Results for crystals that contain gold: Fermi velocity and density of states near the Fermi level

For this sheet I ran SCAN calculations in VASP on 12 crystals that contain gold. The table gives the resulting Fermi velocity and density of states near the Fermi level. All structures were first relaxed with PBE, and I used them as they were. I did not calculate the mean atomic mass. It is fixed by the chemical formula alone.

```
crystal  structure  mean Fermi velocity (×10⁵ m/s)  DOS within 0.2 eV of the Fermi level (states/eV per atom)  mean atomic mass (u)
AgAu        P4/mmm                            12.4                                                      0.287                 152.4
CoAuSe2        R3m                             4.2                                                      0.705                 103.5
AuPd3         R-3m                             2.7                                                      1.573                 129.1
Ag3Au         R-3m                            13.5                                                      0.258                 130.1
LiAu          R-3m                            10.4                                                      0.282                 102.0
Zn2AgAu    Heusler                            14.5                                                      0.234                 108.9
Zn2CuAu    Heusler                            14.0                                                      0.234                  97.8
LiAu     CsCl type                             9.4                                                      0.211                 102.0
La2ZnAu     P4/mmm                             4.1                                                      0.721                 135.0
AgAu       WC type                            13.3                                                      0.281                 152.4
InAg2Au    Heusler                            13.3                                                      0.269                 131.9
AgAu     CsCl type                            13.1                                                      0.277                 152.4
```

In this table AuPd3 has the highest density of states near the Fermi level, 1.573 states/eV per atom, and LiAu (CsCl type) the lowest, 0.211 states/eV per atom. The Fermi velocity and the density of states near the Fermi level tend to move in opposite directions: where the Fermi velocity is higher, the density of states near the Fermi level is mostly lower. One counterexample is AgAu (WC type) compared with LiAu (CsCl type). Its Fermi velocity is higher (13.3 ×10⁵ m/s versus 9.4 ×10⁵ m/s), while its density of states near the Fermi level is higher (0.281 states/eV per atom versus 0.211 states/eV per atom). The 6 crystals that contain silver have a mean density of states near the Fermi level of 0.268 states/eV per atom. For the others the mean is 0.621 states/eV per atom.